### Density of states near the Fermi level and formation energy for a set of crystals that contain arsenic

For 7 crystals that contain arsenic, we calculated the density of states near the Fermi level and formation energy with BEEF-vdW as implemented in VASP 6.6.1. The calculations do not provide the mean atomic mass. It is obtained from the formula of each crystal.

| crystal | mean atomic mass (u) | DOS within 0.2 eV of the Fermi level (states/eV per atom) | formation energy (eV/atom) |
|---|---|---|---|
| As2SeO2 (I4/mmm) | 52 | 0.1 | −0.46 |
| AlNi5As (P4/mmm) | 56 | 0.2 | −0.36 |
| Ni5SiAs (P4/mmm) | 57 | 0.6 | −0.33 |
| GaNi5As (P4/mmm) | 63 | 0.2 | −0.28 |
| Ni5GeAs (P4/mmm) | 63 | 0.6 | −0.24 |
| BSbAsP (R3m) | 60 | 0.2 | 0.01 |
| InBAsP (R3m) | 58 | 0.3 | 0.02 |

The highest formation energy in the table belongs to InBAsP, at 0.02 eV/atom, and the lowest formation energy to As2SeO2, at −0.46 eV/atom. Crystals with a higher mean atomic mass tend to have a higher formation energy as well.

The tendency does not hold for GaNi5As and InBAsP. Although GaNi5As has a higher mean atomic mass, 63 u compared with 58 u, its formation energy of −0.28 eV/atom is lower than the 0.02 eV/atom of InBAsP. The 4 crystals that contain nickel have a mean formation energy of −0.30 eV/atom, compared with −0.14 eV/atom for the others.